## Record of substitution energy, distance to the site's neighbours and density of states near the Fermi level for nickel-doped crystals

For 17 nickel-doped crystals, the substitution energy, distance to the site's neighbours and density of states near the Fermi level were calculated with PBEsol using the unnamed plane-wave code. The results are tabulated below.

| crystal | crystal structure | defect | substitution energy (eV) | mean distance to neighbours (Å) | DOS within 0.4 eV of the Fermi level (states/eV per atom) |
|---|---|---|---|---|---|
| Rh | fcc | Ni-doped, cell of 27 atoms | 0.282 | 2.6579 | 1.42 |
| Nb3Pt | Pm-3n | Ni-doped, cell of 32 atoms | 1.409 | 2.8258 | 1.09 |
| VPt3 | Cu3Au type | Ni-doped, cell of 32 atoms | 0.268 | 2.6871 | 1.02 |
| PtMo3 | Pm-3n | Ni-doped, cell of 32 atoms | 0.553 | 2.7113 | 0.99 |
| MnPt3 | Cu3Au type | Ni-doped, cell of 32 atoms | 0.324 | 2.6945 | 0.89 |
| Fe11Si5 | Pm-3m | Ni-doped, cell of 32 atoms | 0.024 | 2.4121 | 0.74 |
| CoTe2 | Pnnm | Ni-doped, cell of 24 atoms | 0.052 | 2.5812 | 0.72 |
| Ir3Mo | P6_3/mmc | Ni-doped, cell of 24 atoms | 0.520 | 2.6961 | 0.66 |
| Ta2Si | I4/mcm | Ni-doped, cell of 24 atoms | 0.399 | 2.5670 | 0.57 |
| CoSn2 | I4/mcm | Ni-doped, cell of 24 atoms | -0.186 | 2.7187 | 0.52 |
| AlCo | CsCl type | Ni-doped, cell of 32 atoms | 0.080 | 2.4613 | 0.52 |
| ScAl | CsCl type | Ni-doped, cell of 32 atoms | 0.474 | 2.6292 | 0.51 |
| Au2PdSn3 | R-3c | Ni-doped, cell of 24 atoms | 0.714 | 2.6977 | 0.39 |
| NbAl3 | I4/mmm | Ni-doped, cell of 36 atoms | 1.061 | 2.7741 | 0.36 |
| Cu4Pd | C2/m | Ni-doped, cell of 30 atoms | 0.429 | 2.5213 | 0.36 |
| AlCuPt2 | P4/mmm | Ni-doped, cell of 32 atoms | 0.091 | 2.6717 | 0.31 |
| Ga3Pt2 | P-3m1 | Ni-doped, cell of 30 atoms | 0.606 | 2.6338 | 0.23 |

- The density of states near the Fermi level and the distance to the site's neighbours did not follow each other in any clear way here.
- For the 4 crystals that contain aluminium, the mean density of states near the Fermi level came to 0.42 states/eV per atom. For the remaining crystals it came to 0.74 states/eV per atom.
- The density of states near the Fermi level ranged from 0.23 states/eV per atom for Ni-doped Ga3Pt2 up to 1.42 states/eV per atom for Ni-doped Rh.

Each defect was neutral, and its energy referred to exchange of atoms with the pure elements.